**Table of Young's modulus and minimum direct gap for crystals of space group P3m1**

For 10 crystals of space group P3m1, the table gives the Young's modulus and minimum direct gap as calculated with rev-vdW-DF2 in VASP.

| crystal | Young's modulus (GPa) | minimum direct gap (eV) |
|---|---|---|
| ZrHfS4 | 56 | 1.527 |
| HfPtS4 | 63 | 1.366 |
| ZrSO | 84 | 2.102 |
| AlGePS | 57 | 1.484 |
| CdPb2Br6 | 18 | 2.191 |
| BaIBr | 13 | 3.761 |
| SrIBr | 17 | 3.872 |
| CdIBr | 23 | 2.015 |
| GeIBr | 26 | 2.060 |
| HfSnS4 | 55 | 1.665 |

In the table, SrIBr has the largest minimum direct gap, at 3.872 eV, and HfPtS4 has the smallest minimum direct gap, at 1.366 eV. Crystals with a larger minimum direct gap mostly have a lower Young's modulus. ZrSO and ZrHfS4 run against this tendency. ZrSO has the larger minimum direct gap, 2.102 eV against 1.527 eV, but its Young's modulus, 84 GPa, is higher than the 56 GPa of ZrHfS4. Of the crystals in the table, 4 contain iodine. Their mean minimum direct gap is 2.927 eV, against 1.722 eV for the remaining ones.